The numbers below are calculated, not measured: volume per atom and lattice parameter c for 11 crystals of space group R3m that contain chlorine, obtained with rev-vdW-DF2 in VASP. Keep in mind that the mean atomic mass comes from the formula, not from the calculations. A word of caution: this kind of calculation says nothing about whether each crystal can actually be made, and some are known only on paper.

```
crystal      volume per atom (Å³)    c (Å)  mean atomic mass (u)
YbGePCl                    23.869  22.7683                    78
NiICl                      23.972  18.0736                    74
Mg2PCl                     26.189  20.3626                    29
GaInAsCl                   29.020  24.7858                    74
YbGeBiCl                   28.727  22.1648                   123
CuBiNCl                    17.692  19.5942                    80
MnInPCl                    20.023  25.6408                    59
InTlGeI3Cl3                32.352  17.4726                    98
AgBiNCl                    19.533  20.5081                    92
Cr2PCl                     19.170  21.7797                    43
PdBrCl                     22.164  16.6237                    74
```

There is no clear trend linking mean atomic mass and lattice parameter c among the entries here. Splitting the table helps here: 4 crystals contain phosphorus, with a mean lattice parameter c of 22.6379 Å, while the others average 19.8890 Å.